Distance to the site's neighbours, gap between filled and empty levels and change in volume per atom calculated for germanium-doped crystals that contain oxygen

Using VASP with PBE, we calculated the distance to the site's neighbours, gap between filled and empty levels and change in volume per atom of 10 germanium-doped crystals that contain oxygen. The table summarizes the values.

```
crystal,crystal structure,defect,mean distance to neighbours (Å),gap between filled and empty levels (eV),change in volume (%)
ZrHf3O8,P-4m2,"Ge-doped, cell of 24 atoms",1.959,3.640,-2.888
Si3SnO8,C2/m,"Ge-doped, cell of 36 atoms",1.904,2.735,1.675
Ba2SnO4,I4/mmm,"Ge-doped, cell of 35 atoms",1.984,2.302,-1.986
ScBO3,R-3c,"Ge-doped, cell of 30 atoms",1.815,0.400,3.242
La2AlGaO6,R-3,"Ge-doped, cell of 40 atoms",2.075,0.108,1.395
InCuO2,R-3m,"Ge-doped, cell of 28 atoms",1.983,0.000,-2.033
TaInO4,Cmmm,"Ge-doped, +2% biaxial strain in the (100) plane, cell of 24 atoms",2.127,0.000,-0.844
AlGa3O6,R3,"Ge-doped, cell of 40 atoms",1.984,0.000,2.264
AlGaIn2O6,R3,"Ge-doped, cell of 40 atoms",1.978,0.000,0.618
Ba3Zn3P2TeO14,P321,"Ge-doped, cell of 46 atoms",1.775,0.000,1.046
```

The 3 crystals that contain indium have a mean gap between filled and empty levels of 0.000 eV. For the others, the mean is 1.312 eV. The distance to the site's neighbours does not follow the gap between filled and empty levels in any clear way across this set.